Change in volume per atom and distance to the site's neighbours for a set of point defects in crystals that contain selenium

The table below lists the change in volume per atom and distance to the site's neighbours of 21 point defects in crystals that contain selenium, as calculated with PBE+D3(BJ) in VASP.

| crystal | crystal structure | defect | change in volume (%) | mean distance to neighbours (Å) |
|---|---|---|---|---|
| HfSeS | P3m1 | 11.1% Bi | 1.1 | 3.025 |
| WTeSe | P3m1 | 8.33% Bi | -0.1 | 2.876 |
| Sb2TeSe2 | R-3m | 12.5% Mg | -2.5 | 2.873 |
| HfTeSe | P3m1 | Br-doped, cell of 27 atoms | 0.6 | 2.796 |
| W2TeSe3 | P3m1 | Sb-doped, cell of 36 atoms | -0.4 | 2.795 |
| Sb4Te3Se3 | P-1 | As-doped, cell of 30 atoms | -0.9 | 2.761 |
| Mo2Se3S | P-6m2 | 5.56% I | 1.0 | 2.754 |
| TiSn2Se5S | P3m1 | Cl-doped, cell of 36 atoms | 0.2 | 2.753 |
| VMoSe2S2 | P3m1 | 25% Bi | 4.7 | 2.724 |
| MoSeS | P-3m1 | Bi-doped, cell of 36 atoms | 3.5 | 2.704 |
| Mo4SeS7 | P3m1 | 3.57% Br | 0.7 | 2.637 |
| Sn3Se2S4 | P-3m1 | P-doped, cell of 36 atoms | -0.5 | 2.633 |
| PtSn2Se2S4 | P3m1 | 12.5% Sb | -0.4 | 2.632 |
| NbWSe4 | P-6m2 | Ga-doped, cell of 24 atoms | 2.3 | 2.611 |
| Sn4SeS7 | Pm | 7.14% P | -2.7 | 2.602 |
| Pt2Se3S | P3m1 | Cl-doped, cell of 24 atoms | 1.8 | 2.593 |
| GaInSe2 | P3m1 | 8.33% Ge | 0.3 | 2.588 |
| HfTi4Se10 | P-3m1 | Ta-doped, cell of 45 atoms | 0.2 | 2.585 |
| PtSe2 | CdI2 type | Cl-doped, −2% biaxial strain in the (0001) plane, cell of 27 atoms | 0.7 | 2.581 |
| HfSe2 | CdI2 type | 12.5% P, −1% biaxial strain in the (0001) plane | -2.5 | 2.548 |
| NbW2MoSe8 | Imm2 | 12.5% P | -2.2 | 2.420 |

In this set of crystals, the change in volume per atom shows no clear dependence on the distance to the site's neighbours.